## Screening of crystals of two elements by band gap and bulk modulus

For this screening we calculated the band gap and bulk modulus of 7 crystals of two elements using RPBE as implemented in the unnamed code, and the results are collected in the table. As is usual for RPBE, the band gaps here are likely smaller than measured ones.

```
crystal              band gap (eV)  bulk modulus (GPa)
Be2C (antifluorite)           1.16                 194
TiAl3 (I4/mmm)                0.00                 101
LaN (rock salt)               0.00                 115
ZnTe (zinc blende)            1.03                  38
InN (zinc blende)             0.00                 112
PtAs2 (pyrite)                0.28                 125
Li2S (antifluorite)           3.58                  38
```

Sorting by band gap leaves the bulk modulus without a clear pattern.